# Numerical results for films that contain sulfur: ionisation energy, minimum direct gap and electron affinity

For 16 films that contain sulfur, the ionisation energy, minimum direct gap and electron affinity were calculated with rSCAN, using VASP, and are listed below. The structures used here come from a prior relaxation with r2SCAN.

| crystal | crystal structure | film | ionisation energy (eV) | minimum direct gap (eV) | electron affinity (eV) |
|---|---|---|---|---|---|
| LaSO(110) | Cmce | 13.4 Å | 3.8 | 2.1 | 1.702 |
| CsLiS(11-20) | P6_3/mmc | 8.5 Å | 3.8 | 2.5 | 1.313 |
| SrAgSF(100) | P4/nmm | 8.1 Å | 4.0 | 1.2 | 2.786 |
| SrSnS2(010) | P2_1/c | 17.5 Å | 4.1 | 1.9 | 2.253 |
| K4HfCS6(010) | Imm2 | 5.7 Å | 4.2 | 2.2 | 2.049 |
| Ba2S3(110) | I4_1md | 8.3 Å | 4.6 | 2.4 | 2.225 |
| SnPb4TeS4(11-20) | R3m | 4.2 Å | 4.7 | 1.6 | 3.186 |
| NaBiS2(11-20) | R-3m | 12.2 Å | 5.0 | 2.0 | 3.026 |
| ZnCu2GeSe2S2(110) | Pmn2_1 | 10.0 Å | 5.1 | 1.3 | 3.847 |
| Pb4Te3S(100) | C2/m | 21.8 Å | 5.3 | 1.1 | 4.274 |
| Zn3TeSeS(100) | Imm2 | 8.1 Å | 5.6 | 2.0 | 3.619 |
| NaYS2(11-20) | R-3m | 3.9 Å | 5.9 | 3.5 | 2.379 |
| ZrSO(100) | P4/nmm | 7.2 Å | 6.2 | 2.2 | 4.014 |
| Mg3Se2S(11-20) | P3m1 | 4.1 Å | 6.4 | 3.3 | 3.107 |
| ZrSnS4(110) | Imma | 10.3 Å | 6.5 | 1.4 | 5.139 |
| Zn2BeS3(11-20) | P3m1 | 7.3 Å | 6.5 | 3.5 | 3.019 |

The electron affinity ranges from 1.313 eV for CsLiS(11-20) to 5.139 eV for ZrSnS4(110). Crystals with a larger electron affinity tend to have a higher ionisation energy.

The tendency does not hold for Pb4Te3S(100) compared with Zn2BeS3(11-20). Although the electron affinity of Pb4Te3S(100) is larger, at 4.274 eV against 3.019 eV, its ionisation energy of 5.3 eV is lower than the 6.5 eV of Zn2BeS3(11-20). A further exception concerns SnPb4TeS4(11-20) and NaYS2(11-20): SnPb4TeS4(11-20) has the larger electron affinity (3.186 eV against 2.379 eV), yet its ionisation energy is lower (4.7 eV against 5.9 eV). A similar electron affinity does not imply a similar ionisation energy: NaBiS2(11-20) has 3.026 eV and 5.0 eV, Zn2BeS3(11-20) has 3.019 eV and 6.5 eV.